Density of states near the Fermi level and mean nearest-neighbour distance for crystals of four elements

For this exercise, 8 crystals of four elements were calculated with PBEsol in VASP 6.6.1, and the table gives their density of states near the Fermi level and mean nearest-neighbour distance. The mean atomic mass in the table is simply derived from the formula of each crystal.

| crystal | DOS within 0.2 eV of the Fermi level (states/eV per atom) | mean nearest-neighbour distance (Å) | mean atomic mass (u) |
|---|---|---|---|
| Zr2TiNbSi4 (Pmmm) | 0.50 | 2.62 | 54.45 |
| MgCdCu2O4 (P3m1) | 0.49 | 2.00 | 40.98 |
| SrYPt4C4 (F222) | 0.45 | 2.23 | 100.49 |
| LaAlAu3Si (P2/m) | 0.36 | 2.75 | 130.81 |
| ZrWSi3Ge (Amm2) | 0.35 | 2.70 | 71.99 |
| YScB2N4 (P4/mmm) | 0.25 | 1.88 | 26.44 |
| Si3Ge2PbC2 (Pmm2) | 0.19 | 2.08 | 57.59 |
| Ga3In2As4N (R3m) | 0.09 | 2.34 | 75.25 |

Looking down the mean nearest-neighbour distance column, the largest value belongs to LaAlAu3Si (2.75 Å) and the smallest to YScB2N4 (1.88 Å). As a rule, the mean atomic mass and the mean nearest-neighbour distance rise together here, although the rule need not hold for every pair. A case that runs against it is SrYPt4C4, whose mean atomic mass of 100.49 u exceeds the 54.45 u of Zr2TiNbSi4, while its mean nearest-neighbour distance of 2.23 Å is smaller than the value for Zr2TiNbSi4, 2.62 Å.